**Table of ionisation energy and minimum direct gap for films with (110) faces**

HSE06+D3(BJ) calculations in VASP 6.6.1 supplied the ionisation energy and minimum direct gap of the 6 films with (110) faces in the following table. Structural relaxation preceded these calculations and was done with r2SCAN.

```
crystal       crystal structure    film  ionisation energy (eV)  minimum direct gap (eV)
InAs(110)           zinc blende  10.7 Å                    5.23                     1.29
CdO(110)            zinc blende   9.0 Å                    6.49                     1.60
RbKIBr(110)              P4/mmm   6.9 Å                    6.52                     5.09
MgO(110)            zinc blende  16.3 Å                    6.66                     4.71
LiGe2N3(110)             Cmc2_1  14.3 Å                    6.51                     3.95
Li2ClF(110)              P4/mmm  16.5 Å                    8.58                     7.65
```

On the whole, the minimum direct gap is larger where the ionisation energy is higher. MgO(110) and RbKIBr(110) do not fit the pattern. With 6.66 eV, MgO(110) has a higher ionisation energy than RbKIBr(110) with 6.52 eV, yet the minimum direct gap of MgO(110) (4.71 eV) is smaller than that of RbKIBr(110) (5.09 eV). Li2ClF(110) shows the largest minimum direct gap in the table (7.65 eV), InAs(110) the smallest (1.29 eV).